Results for crystals that contain silicon: elastic constant C33, density and volume per atom

We ran SevenNet-l3i5 calculations in SevenNet for 9 crystals that contain silicon, and the table gives their elastic constant C33, density and volume per atom.

<table>
<tr><th>crystal</th><th>C33 (GPa)</th><th>density (g/cm³)</th><th>volume per atom (Å³)</th></tr>
<tr><td>MgCo6Si6 (P6/mmm)</td><td>519</td><td>5.828</td><td>11.977</td></tr>
<tr><td>CaSiB12 (P4/mmm)</td><td>351</td><td>2.316</td><td>10.136</td></tr>
<tr><td>SrSiB12 (P4/mmm)</td><td>339</td><td>2.816</td><td>10.339</td></tr>
<tr><td>BaSiB12 (P4/mmm)</td><td>314</td><td>3.290</td><td>10.641</td></tr>
<tr><td>MgZn2SiO5 (P4/nmm)</td><td>193</td><td>4.447</td><td>10.918</td></tr>
<tr><td>LaFe3Si2 (P6/mmm)</td><td>153</td><td>6.828</td><td>14.698</td></tr>
<tr><td>LiZrSiAs (P4/nmm)</td><td>125</td><td>4.890</td><td>17.080</td></tr>
<tr><td>Sc2ZnSi (P4/mmm)</td><td>108</td><td>4.273</td><td>17.816</td></tr>
<tr><td>CdCoSi2As2 (R3m)</td><td>85</td><td>5.927</td><td>17.622</td></tr>
</table>

MgCo6Si6 tops the table in elastic constant C33 with 519 GPa, while CdCoSi2As2 comes last with 85 GPa. The elastic constant C33 and the volume per atom tend to move in opposite directions: a higher elastic constant C33 usually comes with a smaller volume per atom. Compare MgCo6Si6 with SrSiB12. With 519 GPa, MgCo6Si6 has a higher elastic constant C33 than SrSiB12 (339 GPa), and still its volume per atom of 11.977 Å³ is larger than that of SrSiB12, which is 10.339 Å³. The elastic constant C33 drops steadily along CaSiB12 351 GPa, SrSiB12 339 GPa, BaSiB12 314 GPa, where a single element is replaced by the next one down its group. The 3 crystals that contain boron have a mean elastic constant C33 of 335 GPa. The others average 197 GPa.